## Formation energy, density and volume per atom across crystals of space group I4_1md that contain oxygen

For 8 crystals of space group I4_1md that contain oxygen, the formation energy, density and volume per atom given below were calculated at the MACE-MPA-0+D3(BJ) level using MACE. The values of mean atomic mass derive from the composition, not from the calculations.

```
crystal  formation energy (eV/atom)  density (g/cm³)  volume per atom (Å³)  mean atomic mass (u)
TiSiO4                       -3.003              4.2                 9.150                    23
SiGeO4                       -2.383              5.2                 8.731                    27
ZrSiO4                       -3.042              4.8                10.498                    31
TiSnO4                       -2.535              5.6                11.441                    38
HfSiO4                       -3.183              7.4                10.128                    45
TaAlO4                       -3.121              7.2                10.452                    45
YAgSeO                       -1.559              6.4                18.778                    73
GdAgSeO                      -1.586              7.8                19.157                    90
```

The largest volume per atom in the table belongs to GdAgSeO (19.157 Å³). The smallest belongs to SiGeO4 (8.731 Å³). A larger volume per atom is, for the most part, accompanied by a higher mean atomic mass. The tendency does not hold for ZrSiO4 and HfSiO4. Although ZrSiO4 has a larger volume per atom (10.498 Å³, against 10.128 Å³ for HfSiO4), its mean atomic mass of 31 u is lower than the 45 u of HfSiO4. In the series TiSiO4 9.150 Å³, ZrSiO4 10.498 Å³, HfSiO4 10.128 Å³, where one element moves down its group, the volume per atom does not change in one direction throughout.